Crystals of space group P3m1 that contain tin: Poisson's ratio, transverse speed of sound and shear modulus

Below are 6 crystals of space group P3m1 that contain tin with their Poisson's ratio, transverse speed of sound and shear modulus. All values come from PET-MAD-S 1.6 calculations run in UPET.

```
crystal      Poisson's ratio  transverse speed of sound (km/s)  shear modulus (GPa)
Y2MgAg2Sn             0.3091                              2.10                   27
Sr4AlIn3Sn4           0.2408                              2.09                   23
CuPdSnSb              0.3401                              1.91                   31
CdSnPbSe3             0.3287                              1.73                   21
AuPdSnSb              0.4006                              1.25                   16
AgPdSnSb              0.4154                              1.23                   13
```

- AgPdSnSb has the highest Poisson's ratio, at 0.4154. Sr4AlIn3Sn4 has the lowest, at 0.2408.
- Crystals with a higher Poisson's ratio mostly have a lower transverse speed of sound.
- Y2MgAg2Sn and Sr4AlIn3Sn4 break the pattern. Y2MgAg2Sn has the higher Poisson's ratio, 0.3091 to 0.2408, but its transverse speed of sound is higher, 2.10 km/s to 2.09 km/s.
- The 3 crystals that contain palladium have a mean Poisson's ratio of 0.3854, the others one of 0.2929.
- Replacing the element by the next one down its group changes the Poisson's ratio in both directions: CuPdSnSb 0.3401, AgPdSnSb 0.4154, AuPdSnSb 0.4006.